Computed net spin moment per atom, density and formation energy for a set of crystals that contain manganese

We calculate the net spin moment per atom, density and formation energy of 17 crystals that contain manganese with PBE, using VASP 6.6.1, and collect the results in the table below.

```
crystal,structure,net moment per atom (μB),density (g/cm³),formation energy (eV/atom)
Mg7Mn,Fm-3m,0.5,2.18,0.1195
Li6MnCl8,Fm-3m,0.3,2.27,-1.6990
K4MnZnTe4,I222,0.5,3.53,-0.8264
MnNiC2O6,R-3,0.3,3.94,-1.3076
TaMnZnAl9,P-6m2,0.1,4.58,-0.0145
Sr2VMnO6,P4/mmm,0.3,5.45,-2.5410
MnAl2Fe,P4/mmm,0.6,5.52,-0.2813
Ba2MnSnO6,P-3m1,0.3,5.69,-2.1375
MgMnRh4O8,F-43m,0.4,6.36,-1.1245
MnFe2CoB2,Cm,0.9,7.74,-0.3144
MnFeCoNi,Pmmn,1.9,8.19,0.0610
Mn2CdFe4Ge,R-3m,1.4,8.48,0.2212
Mn3Ni3Ge2,R-3m,0.8,8.53,-0.1093
MnNi4Cu3,I4/mmm,0.6,8.65,0.0046
MnFe2Ni,P3m1,0.6,8.72,0.0556
Mn6Ni5Pt,P2/m,2.2,8.74,-0.0914
YMnBi2,I4/mmm,1.0,8.92,-0.2823
```

Of all entries, YMnBi2 shows the highest density (8.92 g/cm³) and Mg7Mn the lowest (2.18 g/cm³). Sort the table by net spin moment per atom, and the density mostly increases along with it. Mg7Mn does not fit this tendency: its net spin moment per atom is larger than that of TaMnZnAl9 (0.5 μB against 0.1 μB), yet its density is lower, 2.18 g/cm³ against 4.58 g/cm³. The 6 crystals that contain nickel have a mean density of 7.79 g/cm³. The others average 5.52 g/cm³.